Calculated values (PBE, the unnamed code) of the bulk modulus and volume per atom are tabulated for 12 crystals that contain arsenic.

```
crystal,structure,bulk modulus (GPa),volume per atom (Å³)
Cs5Ca2As3,I4/mmm,17,40.24
Al2BiAs,P3m1,49,28.07
In3As2P,P3m1,52,28.55
AlGa2In3As3P3,P31c,56,25.00
Ga7Sb3As2P2,P1,57,25.25
In6As3P2N,P31m,59,25.83
Ge3As4,Fd-3m,60,23.09
Al5InAs5P,Cm,66,23.91
Al6As5P,P31m,70,23.03
GaB2Sb2As,P3m1,70,20.19
In3AsN2,I-4m2,86,19.88
Ti4Co4Sb3As,P-43m,145,16.48
```

Of all entries, the volume per atom is largest for Cs5Ca2As3, at 40.24 Å³, and smallest for Ti4Co4Sb3As, at 16.48 Å³. A larger volume per atom tends to go with a lower bulk modulus, though not in every case.

In6As3P2N and AlGa2In3As3P3 run against this. In6As3P2N has the larger volume per atom (25.83 Å³ against 25.00 Å³), but its bulk modulus, 59 GPa, is higher than the 56 GPa of AlGa2In3As3P3. Split by whether they contain antimony, the crystals give mean volumes per atom of 20.64 Å³ (3 crystals) and 26.40 Å³ (the rest).

Densities from PBE are usually slightly too low, because the calculated volumes are slightly larger than measured. It is not shown by these calculations that all of the crystals can be made. Some exist only on paper.